### Lattice parameter c, volume per atom and density of states near the Fermi level in a set of crystals of space group Fmm2

We calculated the lattice parameter c, volume per atom and density of states near the Fermi level of 6 crystals of space group Fmm2 with LDA, using SIESTA. The results are summarized in the table.

| crystal | c (Å) | volume per atom (Å³) | DOS within 0.2 eV of the Fermi level (states/eV per atom) |
|---|---|---|---|
| ZrTa2MoSi2 | 8.6206 | 15.76 | 0.628 |
| ZrHfTa2Si2 | 8.6512 | 16.52 | 0.519 |
| ZrTa2NbSi2 | 8.6531 | 16.15 | 0.611 |
| ZnCu2PbSe2S2 | 11.0778 | 21.62 | 0.279 |
| ZnAu2GeSe2S2 | 11.6335 | 22.33 | 0.121 |
| TaWMo | 13.3394 | 15.84 | 0.463 |

- Crystals with a larger volume per atom tend to have a lower density of states near the Fermi level.
- One exception is ZrHfTa2Si2. Its volume per atom of 16.52 Å³ is larger than the 15.84 Å³ of TaWMo, but its density of states near the Fermi level, 0.519 states/eV per atom, is higher than that of TaWMo, 0.463 states/eV per atom.
- The 3 crystals that contain zirconium have a mean density of states near the Fermi level of 0.586 states/eV per atom, while the others have a mean of 0.288 states/eV per atom.
- Among these crystals, ZrTa2MoSi2 has the highest density of states near the Fermi level (0.628 states/eV per atom) and ZnAu2GeSe2S2 the lowest (0.121 states/eV per atom).